For 11 films that contain magnesium we calculated the ionisation energy, electron affinity and band gap with r2SCAN in VASP, and the results are in the table below.

```
crystal         crystal structure    film  ionisation energy (eV)  electron affinity (eV)  band gap (eV)
Mg2Sn(111)           antifluorite  15.7 Å                    3.41                   2.952           0.45
Mg2Si(110)           antifluorite   9.0 Å                    3.98                   3.223           0.75
Mg3P2(111)                  Pn-3m   7.0 Å                    4.24                   2.422           1.82
MgPb3S4(10-10)               R-3m   3.5 Å                    4.49                   4.022           0.46
MgCd2C3N6(010)               C2/m  10.3 Å                    5.12                   2.473           2.65
MgGeN2(11-20)                 R3m   4.8 Å                    5.31                   4.345           0.97
Mg4Zn3O7(001)                C2/m  13.4 Å                    5.49                   3.288           2.21
Mg2SeS(110)                P4/mmm  13.3 Å                    5.66                   2.751           2.91
MgCdHg3S5(100)               Imm2   4.1 Å                    5.95                   4.082           1.87
MgS(11-20)               wurtzite   6.0 Å                    6.40                   2.556           3.84
MgCd2S3(010)                 Imm2  12.2 Å                    6.54                   4.049           2.49
```

There is a rough trend that the ionisation energy is higher where the band gap is larger. The trend breaks for MgCd2C3N6(010) and MgCdHg3S5(100). MgCd2C3N6(010) has a band gap of 2.65 eV and MgCdHg3S5(100) one of 1.87 eV, yet the ionisation energy is 5.12 eV for MgCd2C3N6(010) and 5.95 eV for MgCdHg3S5(100), so lower for MgCd2C3N6(010). Of all crystals in the table, MgS(11-20) has the largest band gap (3.84 eV) and Mg2Sn(111) the smallest band gap (0.45 eV).